Formation energy, elastic constant C44 and shear modulus of selected crystals of three elements

For 7 crystals of three elements I calculated formation energy, elastic constant C44 and shear modulus with vdW-DF. The runs were done in SIESTA 5.4.2, and the results are in the table.

| crystal | formation energy (eV/atom) | C44 (GPa) | shear modulus (GPa) |
|---|---|---|---|
| MgTaO3 (cubic perovskite) | -2.5531 | 13.1 | 39.9 |
| TaCdO3 (cubic perovskite) | -2.3171 | 36.3 | 60.2 |
| Al2PN (P3m1) | -0.8745 | 54.6 | 60.8 |
| ZnSiN2 (R3m) | -0.6296 | 66.8 | 85.8 |
| HfTaC2 (P-4m2) | -0.4526 | 76.9 | 68.4 |
| LiIn2Ir (Heusler) | -0.2393 | 55.5 | 30.7 |
| LiLaAg (P-6m2) | -0.1870 | 20.7 | 13.3 |

In most cases, the crystal with the higher shear modulus also has the higher elastic constant C44. The tendency breaks for TaCdO3 and LiIn2Ir. Although the shear modulus of TaCdO3 (60.2 GPa) is higher than that of LiIn2Ir (30.7 GPa), the elastic constant C44 of TaCdO3 (36.3 GPa) is lower than that of LiIn2Ir (55.5 GPa). Of all entries, HfTaC2 has the highest elastic constant C44, at 76.9 GPa. MgTaO3 has the lowest, at 13.1 GPa.